Mean nearest-neighbour distance and band gap across crystals of four elements

I calculated the mean nearest-neighbour distance and band gap for 9 crystals of four elements with vdW-DF-C09, using SIESTA 5.4.2, and put the results in the table below. Bear in mind that some of these crystals exist only on paper, and calculations like these don't show which ones can be made.

| crystal | structure | mean nearest-neighbour distance (Å) | band gap (eV) |
|---|---|---|---|
| Cs3SnPb2Br9 | P-3m1 | 3.123 | 0.9 |
| K4AgAuSb2 | C2/m | 3.089 | 1.1 |
| TaNbW2Te8 | P-6m2 | 2.772 | 0.0 |
| GeSbAsSe4 | R3m | 2.762 | 0.0 |
| AlGaIn2Sb4 | Amm2 | 2.725 | 0.0 |
| ScGeSbS4 | R3m | 2.580 | 0.0 |
| Ti2TeSe2S | Cm | 2.515 | 0.0 |
| CoNi2Cu3P3 | Amm2 | 2.289 | 0.0 |
| Ba2TaRuO6 | Fm-3m | 2.170 | 0.0 |

Going up in mean nearest-neighbour distance, the band gap mostly goes up as well: a larger mean nearest-neighbour distance tends to come with a larger band gap. One exception is Cs3SnPb2Br9 compared with K4AgAuSb2: the mean nearest-neighbour distance of Cs3SnPb2Br9 is larger (3.123 Å against 3.089 Å), but its band gap is smaller, at 0.9 eV against 1.1 eV. At the top end for mean nearest-neighbour distance is Cs3SnPb2Br9 with 3.123 Å. At the bottom is Ba2TaRuO6 with 2.170 Å.